**Volume per atom and band gap on the k-point mesh of crystals that contain manganese**

The table lists 17 crystals that contain manganese together with their volume per atom and band gap on the k-point mesh, as calculated with PBE+U in VASP. Zero stands for any gap under 0.1 eV.

```
crystal,structure,volume per atom (Å³),gap on the k-point mesh (eV)
MnAlCu2O5,P6_3/mmc,10.85,0.0
Na2Li6MnO6,P6_3cm,11.01,1.1
Mn4B6O15,P1,12.07,1.3
Ta2MnFe2O8,C2/c,12.11,3.1
Gd3Mn6Co5B4,P6/mmm,12.62,0.0
SrMnC2O6,R-3m,12.71,3.9
Mn2SnO4,Imma,13.11,0.2
Na4MnAuO5,Cmcm,13.63,0.6
NaMn2SnF9,C2/c,13.99,1.0
Na2MnCuF6,P4mm,14.03,0.0
MnSn2O5,Cmcm,14.06,0.3
Ba3Ta2MnO9,P-3m1,14.40,2.4
GdMn4P12,Im-3,14.67,0.0
Sr2MnP2O8,C2/m,15.20,3.1
NaMnAlO4,P6_222,15.59,0.3
Cs2MnNi3F12,R-3m,15.79,0.7
Rb6Mn2O7,P2_1/c,21.48,1.3
```

Across these crystals, the band gap on the k-point mesh does not follow the volume per atom in any obvious direction. Splitting the table, we find a mean band gap on the k-point mesh of 1.5 eV for the 12 crystals that contain oxygen and 0.3 eV for the others.